The table below lists work function and density of states near the Fermi level for 12 films that contain ruthenium. All values were calculated at the r2SCAN level with the unnamed plane-wave code. The calculations were performed on structures previously relaxed with PBEsol.

```
crystal,crystal structure,film,work function (eV),DOS within 0.2 eV of the Fermi level (states/eV per atom)
TiNbAl2Ru4(11-20),R-3m,6.4 Å,4.58,0.585
CaRuO3(100),Pnma,8.3 Å,4.35,0.201
CoRuSi4(110),C2/m,7.1 Å,4.78,0.424
Ni5Ru2W3(110),–,"9 Å, Ru at the surface",4.67,0.983
NiRu(110),P4/mmm,10.9 Å,4.90,1.364
Ga4Ru3(001),C2/m,14.3 Å,4.26,0.747
YRu2Si2(100),I4/mmm,6.2 Å,4.38,0.618
CoRuSi2(001),P2_1,4.6 Å,4.54,0.630
Ti4Al6Ni5Ru5(110),–,"10 Å, Ti at the surface",4.81,0.564
LiIn2Ru(110),Heusler,9.1 Å,4.27,0.442
Co3Ru2Si5(110),P4/mmm,8.1 Å,4.75,0.456
ZrRuAs(10-10),P-62m,5.7 Å,3.74,0.676
```

Within this set, the work function does not follow the density of states near the Fermi level in any evident way. In this table the density of states near the Fermi level is highest for NiRu(110) and lowest for CaRuO3(100), with values of 1.364 states/eV per atom and 0.201 states/eV per atom. Averaged over the 3 crystals that contain nickel, the density of states near the Fermi level is 0.970 states/eV per atom, against 0.531 states/eV per atom for the remaining crystals.